## Computed density, formation energy and shear modulus across crystals that contain sulfur

This table covers 10 crystals that contain sulfur. Their density, formation energy and shear modulus come from MACE-MPA-0 calculations run in MACE 0.3.16. The mean atomic mass is not a calculated result but follows from the formula.

| crystal | density (g/cm³) | formation energy (eV/atom) | mean atomic mass (u) | shear modulus (GPa) |
|---|---|---|---|---|
| Mn2HgSe2S (Imm2) | 5.3 | -0.362 | 83 | 10.4 |
| Li6HS2I (C2) | 2.1 | -1.026 | 23 | 12.7 |
| Mg6Cd2Hg2TeSeS8 (Pm) | 3.9 | -0.940 | 62 | 15.6 |
| Li2TaNbS6 (Pmc2_1) | 3.9 | -1.030 | 48 | 16.0 |
| CsErSe3S (Aem2) | 5.5 | -1.170 | 95 | 17.6 |
| MoSnS4 (Imma) | 4.3 | -0.431 | 57 | 21.9 |
| Pb2SeS (Imma) | 7.6 | -0.555 | 131 | 22.7 |
| SrZnSO (Cmcm) | 4.6 | -1.854 | 50 | 34.8 |
| Ta3SeS3 (Cm) | 9.4 | -0.870 | 103 | 61.1 |
| Zr4SeC2S (P-6m2) | 6.5 | -1.290 | 62 | 99.2 |

Crystals with a higher shear modulus mostly have a higher density as well. Compare Li2TaNbS6 with Mn2HgSe2S: the shear modulus is 16.0 GPa against 10.4 GPa, while the density is 3.9 g/cm³ against 5.3 g/cm³, so Li2TaNbS6 has the lower density despite the higher shear modulus. The comparison of SrZnSO with CsErSe3S gives one more exception. Although SrZnSO has the higher shear modulus (34.8 GPa against 17.6 GPa), its density is lower than that of CsErSe3S (4.6 g/cm³ against 5.5 g/cm³). At 99.2 GPa, the shear modulus of Zr4SeC2S is the highest in the set, and at 10.4 GPa, that of Mn2HgSe2S is the lowest.